The 10 crystals of two elements considered here were each calculated with CHGNet 0.3.0, using the chgnet package, and their longitudinal speed of sound, shear modulus and Poisson's ratio are collected in the table.

| crystal | structure | longitudinal speed of sound (km/s) | shear modulus (GPa) | Poisson's ratio |
|---|---|---|---|---|
| GeO2 | rutile | 7.300 | 99.20 | 0.27 |
| Lu2O3 | R-3 | 4.717 | 63.65 | 0.27 |
| Al2O3 | C2/m | 8.681 | 74.31 | 0.30 |
| InP | zinc blende | 3.783 | 15.86 | 0.34 |
| Ag3Au | Cu3Au type | 2.998 | 17.47 | 0.40 |
| Ru3Mo | Cu3Au type | 5.229 | 34.91 | 0.44 |
| Au3Pd | Cu3Au type | 3.138 | 13.75 | 0.45 |
| IrSn2 | fluorite | 3.298 | 4.84 | 0.48 |
| MoC | rock salt | 6.256 | 13.70 | 0.48 |
| Cu2O | Pn-3m | 4.864 | 1.67 | 0.49 |

Taking separately the 4 crystals that contain oxygen, one finds a mean Poisson's ratio of 0.33 for them and of 0.43 for the rest. For most pairs of crystals in the table, the one with the higher shear modulus has the lower Poisson's ratio. An exception is Ru3Mo. Its shear modulus (34.91 GPa) is higher than that of InP (15.86 GPa), yet its Poisson's ratio, 0.44, is higher than the 0.34 of InP.